Bulk modulus, transverse speed of sound and volume per atom in a set of crystals that contain strontium

The following table gives the bulk modulus, transverse speed of sound and volume per atom for 10 crystals that contain strontium. The values are results of r2SCAN calculations run in the unnamed code.

| crystal | bulk modulus (GPa) | transverse speed of sound (km/s) | volume per atom (Å³) |
|---|---|---|---|
| Sr4TeS3 (Pm-3m) | 45.8 | 2.787 | 30.351 |
| BaSrZrTiO6 (F-43m) | 174.8 | 4.285 | 13.395 |
| Sr2FeRuO6 (Fm-3m) | 170.3 | 3.993 | 12.138 |
| BaSrO2 (P-3m1) | 81.6 | 2.572 | 18.699 |
| SrTiO3 (I4/mcm) | 186.3 | 4.462 | 11.916 |
| Sr2TiTaNi2As4 (C222) | 74.3 | 2.075 | 20.518 |
| SrMnWO6 (P312) | 110.3 | 2.913 | 13.294 |
| SrCd (CsCl type) | 27.0 | 1.824 | 32.970 |
| BaSrO2 (P-6m2) | 81.7 | 2.578 | 18.688 |
| SrCeO3 (P3m1) | 111.3 | 2.359 | 15.340 |

- Of all crystals listed, SrCd shows the largest volume per atom (32.970 Å³). At the other end of the range stands SrTiO3, with 11.916 Å³.
- As a rule, though not without exceptions, a higher bulk modulus is accompanied by a smaller volume per atom.
- A counterexample is provided by BaSrZrTiO6 and Sr2FeRuO6. The former has the higher bulk modulus, 174.8 GPa as opposed to 170.3 GPa, but the larger volume per atom, 13.395 Å³ as opposed to 12.138 Å³.

These calculations do not establish that each of the crystals can be prepared, and some have so far been described only on paper.